Films with (110) faces: density of states near the Fermi level and work function

The table below lists the density of states near the Fermi level and work function of 9 films with (110) faces, which we calculate with r2SCAN+SOC in the unnamed plane-wave code. The crystal structures used here are relaxed beforehand with PBE.

| crystal | crystal structure | film | DOS within 0.2 eV of the Fermi level (states/eV per atom) | work function (eV) |
|---|---|---|---|---|
| HfTi3(110) | P4/mmm | 8.5 Å | 1.400 | 4.0 |
| NiCuAgSn(110) | – | 9 Å, Sn at the surface | 0.440 | 4.4 |
| HfTiSi2Ge2(110) | F222 | 4.4 Å | 0.497 | 4.5 |
| Mo(110) | bcc | 13.4 Å | 0.727 | 4.6 |
| TiRe2Mo(110) | Heusler | 11.0 Å | 0.792 | 4.8 |
| AlRu(110) | – | 11 Å, Al at the surface | 0.944 | 4.8 |
| Ti2Al3Ru5(110) | – | 11 Å, Ti at the surface | 0.677 | 4.8 |
| W(110) | bcc | 13.5 Å | 0.551 | 4.9 |
| Ag5Se3S2(110) | – | 10 Å, S at the surface | 0.947 | 6.1 |

Across the table, density of states near the Fermi level and work function vary without a clear pattern between them.